For 9 crystals that contain copper, the table gives the formation energy and density as we calculate them with r2SCAN+rVV10, using the unnamed code. The formula alone gives the mean atomic mass, so this column is not a calculated result.

| crystal | formation energy (eV/atom) | density (g/cm³) | mean atomic mass (u) |
|---|---|---|---|
| Cu2O (P4_32_12) | −0.344 | 6.37 | 47.70 |
| Cu2O (Fd-3m) | −0.207 | 3.27 | 47.70 |
| Cu2O (Cmcm) | −0.391 | 6.20 | 47.70 |
| Cu2O (Pn-3m) | −0.487 | 6.28 | 47.70 |
| CuSn3O4 (Amm2) | −1.184 | 5.92 | 60.46 |
| InCu5 (P-62m) | 0.010 | 9.32 | 72.09 |
| AlCuRu2 (Heusler) | −0.089 | 9.44 | 73.17 |
| AlCuPd2 (I4/mmm) | −0.642 | 9.37 | 75.84 |
| AlCuPt2 (I4/mmm) | −0.748 | 14.64 | 120.17 |

We find no clear link between mean atomic mass and formation energy here. The formation energy is highest for InCu5, at 0.010 eV/atom, and lowest for CuSn3O4, at −1.184 eV/atom.